Using UPET at the PET-OMat-S+D3(BJ) level, we calculated the distance to the site's neighbours and change in volume per atom of 10 gallium-doped crystals. The values are listed below.

| crystal | crystal structure | defect | mean distance to neighbours (Å) | change in volume (%) |
|---|---|---|---|---|
| Cd4Te3S | Pmm2 | Ga-doped, cell of 32 atoms | 2.6601 | -0.639 |
| Al4SbAs3 | Cm | Ga-doped, +1.2% biaxial strain in the (10-10) plane, cell of 32 atoms | 2.5480 | 0.043 |
| ZnGeN2 | R3m | Ga-doped, cell of 28 atoms | 1.9403 | 0.281 |
| CdCuAgSiTe4 | I-4 | Ga-doped, cell of 40 atoms | 2.6224 | 0.306 |
| Zn5CdS6 | P3m1 | Ga-doped, cell of 36 atoms | 2.3337 | 0.361 |
| Si3GeO8 | Immm | Ga-doped, cell of 48 atoms | 1.9276 | 0.852 |
| SiO2 | P3_221 | Ga-doped, cell of 27 atoms | 1.8193 | 1.068 |
| ZnSiO3 | R32 | Ga-doped, cell of 40 atoms | 2.0031 | 2.071 |
| MgZnSiO4 | Imma | Ga-doped, cell of 28 atoms | 1.8688 | 2.625 |
| BeO | P4_2/mnm | Ga-doped, cell of 32 atoms | 1.8379 | 3.564 |

Ga-doped BeO has the largest change in volume per atom in the table, at 3.564 %, whereas the smallest change in volume per atom belongs to Ga-doped Cd4Te3S, at -0.639 %. If the crystals are compared in pairs, the one with the larger change in volume per atom usually has the smaller distance to the site's neighbours.

The trend does not hold everywhere. Compare Ga-doped Zn5CdS6 and Ga-doped ZnGeN2, with a change in volume per atom of 0.361 % and 0.281 % respectively. Although Ga-doped Zn5CdS6 has the larger change in volume per atom, its distance to the site's neighbours of 2.3337 Å is larger than the 1.9403 Å found for Ga-doped ZnGeN2. The 5 crystals that contain oxygen have a mean change in volume per atom of 2.036 %, compared with 0.070 % for the others.